### Survey of crystals that contain tin: volume per atom and density

Below are 10 crystals that contain tin with their volume per atom and density. Every value comes from a PET-OMAD-S calculation in UPET.

```
crystal       structure  volume per atom (Å³)  density (g/cm³)
Sn6SeS5            Amm2                 23.42            5.623
SnPbSeS              C2                 26.12            6.945
Si5Sn3            I-42m                 19.62            5.254
Hf3SnO8            Pmmm                 10.68           10.130
Mg4Si3SnN8          R3m                 11.61            3.684
CdCu2SnTeSe3       Aem2                 25.28            5.933
HfCdAu2Sn2          R3m                 22.45           11.370
Si2Ge2Sn3Pb        Fmm2                 28.20            5.629
Hf3SnO8           P-43m                 10.91            9.918
Ag3Au3Sn2          Pmm2                 18.77           12.738
```

No clear connection between the density and the volume per atom appears among these crystals. Density equals the mean atomic mass divided by the volume per atom. With mass in u and volume in Å³, multiplying by 1.6605 gives g/cm³. Of all entries, Ag3Au3Sn2 shows the highest density and Mg4Si3SnN8 the lowest density. For the density, the mean is 4.856 g/cm³ over the 3 crystals that contain silicon and 8.951 g/cm³ over all others.